For 14 crystals of space group Fm-3m, we calculated the minimum optical phonon frequency and volume per atom with PET-OMat-S, using UPET. The results are collected in the following table.

```
crystal,min. optical phonon at Γ (cm⁻¹),volume per atom (Å³)
Li2NbBiO6,-227.7,13.6
Ti2Ga6C,-185.3,15.6
Ba2LaNbO6,-133.2,16.9
BaSrHf2O6,-110.3,14.5
La2ScAlSe6,-110.1,25.4
Ca6SiBiN2,62.8,23.0
MnZn6O8,72.5,10.7
HfZn3,117.3,16.3
Ta3W,129.1,17.6
Cu3Ir,141.6,12.7
TiCu3,149.7,13.0
Li3Hg,155.9,17.4
Li3Sb,160.7,17.6
TaW3,168.7,16.6
```

If you sort the crystals by minimum optical phonon frequency, the volume per atom does not rise or fall in any clear pattern. The largest volume per atom in the table belongs to La2ScAlSe6, with 25.4 Å³, and the smallest to MnZn6O8, with 10.7 Å³.

Some of the phonon frequencies in the table may be negative. These are imaginary frequencies written with a minus sign, and they show that the structure is not stable as given.